### The maximum atomic spin moments of crystals that contain iron

The values in the table come from r2SCAN calculations in VASP and give the maximum atomic spin moments of 9 crystals that contain iron. The crystal structures come from an earlier relaxation with PBE. The formula fixes the mean atomic mass, so this column does not depend on the calculations.

```
crystal            mean atomic mass (u)  max. spin moment of an atom (μB)
LaFe4Sb12 (Im-3)                 107.26                               0.6
Fe2CuPdN (P4/mmm)                 59.13                               2.9
ZnFePBr (Cm)                      58.03                               3.0
FeNi2Ir (Pmm2)                    91.36                               3.2
LaFeO3 (R3m)                      48.55                               3.9
LiHfFeO4 (I-4m2)                  43.61                               4.0
MnFeAgO4 (Imma)                   40.38                               4.1
MgFe2O4 (spinel)                  28.57                               4.1
Cs2LiFeF6 (P-3m1)                 44.26                               4.2
```

In most cases, a crystal with a larger maximum atomic spin moment has a lower mean atomic mass. Cs2LiFeF6 and MnFeAgO4 go against this tendency: Cs2LiFeF6 has the larger maximum atomic spin moment (4.2 μB against 4.1 μB), yet its mean atomic mass is higher (44.26 u against 40.38 u). Of the crystals in the table, 4 contain oxygen. Their mean maximum atomic spin moment is 4.0 μB, that of the others 2.8 μB.